### Data on elastic constant C11, shear modulus and lattice parameter a for crystals of space group Fm-3m that contain palladium

We report the calculated elastic constant C11, shear modulus and lattice parameter a of 6 crystals of space group Fm-3m that contain palladium. All values come from EAM runs in LAMMPS 22 Jul 2025.

```
crystal  C11 (GPa)  shear modulus (GPa)   a (Å)
Fe3Pd        230.6                66.50  5.8244
Ni7Pd        234.3                75.49  7.1612
Cu7Pd        145.8                35.22  7.3193
AlPd7        209.0                45.72  7.8178
Pd7W         192.8                39.80  7.8687
Au7Pd        192.4                30.49  8.1128
```

In most cases, the lattice parameter a is smaller where the shear modulus is higher. Compared with Fe3Pd, Ni7Pd has a higher shear modulus, 75.49 GPa against 66.50 GPa, and nevertheless a larger lattice parameter a, 7.1612 Å against 5.8244 Å.